# Fermi velocity, Debye temperature and elastic constant C11 of elemental crystals

For 8 elemental crystals, the Fermi velocity, Debye temperature and elastic constant C11 were calculated with r2SCAN+rVV10. The calculations were done in VASP 6.6.1. The table shows the results.

```
crystal	structure	mean Fermi velocity (×10⁵ m/s)	elastic Debye temperature (K)	C11 (GPa)
Pb	diamond	9.042	104	39.51
Au	fcc	14.262	138	181.61
Ta	bcc	6.221	260	280.51
Pd	fcc	2.972	263	228.76
Cu	fcc	11.505	379	212.44
Al	hcp	15.269	439	143.88
Mo	bcc	8.364	477	501.84
Os	hcp	8.173	482	799.41
```

The elastic constant C11 ranges from 39.51 GPa for Pb to 799.41 GPa for Os. Crystals with a higher elastic constant C11 tend to have a higher Debye temperature as well. This is a general trend and not a strict rule. One exception can be seen when Ta is compared with Al. Ta has the higher elastic constant C11, 280.51 GPa against 143.88 GPa. But its Debye temperature is lower, 260 K against 439 K.